Table of density, density of states near the Fermi level, volume per atom and maximum zone-centre phonon frequency without LO shift for crystals that contain zirconium

The following table summarises the density, density of states near the Fermi level, volume per atom and maximum zone-centre phonon frequency without LO shift of 9 crystals that contain zirconium, each calculated with PBEsol as implemented in VASP 6.6.1.

| crystal | structure | density (g/cm³) | DOS within 0.2 eV of the Fermi level (states/eV per atom) | volume per atom (Å³) | max. phonon at Γ, no LO shift (cm⁻¹) |
|---|---|---|---|---|---|
| ZrIn | CsCl type | 7.947 | 1.30 | 21.53 | 173 |
| ZrTa | P-3m1 | 11.372 | 1.50 | 19.87 | 189 |
| ZrInAu2 | Heusler | 13.149 | 0.34 | 18.94 | 136 |
| ZrTiSi2 | P2_1/m | 5.068 | 0.29 | 15.99 | 429 |
| ZrPtSi2 | Pmn2_1 | 9.190 | 0.28 | 15.47 | 358 |
| ZrNi2 | cubic Laves | 8.540 | 1.03 | 13.52 | 339 |
| ZrH | P4_2/mmc | 6.022 | 0.55 | 12.72 | 1348 |
| ZrGeN2 | P4/mmm | 6.735 | 0.39 | 11.83 | 456 |
| ZrCrN2 | P4/mmm | 6.743 | 0.35 | 10.54 | 570 |

Of all entries, ZrH shows the highest maximum zone-centre phonon frequency without LO shift, at 1348 cm⁻¹, while ZrInAu2 shows the lowest maximum zone-centre phonon frequency without LO shift, at 136 cm⁻¹. In most cases, a larger volume per atom goes together with a lower maximum zone-centre phonon frequency without LO shift. The trend does not hold for ZrTiSi2 and ZrNi2. Although ZrTiSi2 has the larger volume per atom of the two (15.99 Å³ against 13.52 Å³), its maximum zone-centre phonon frequency without LO shift is higher than that of ZrNi2 (429 cm⁻¹ against 339 cm⁻¹).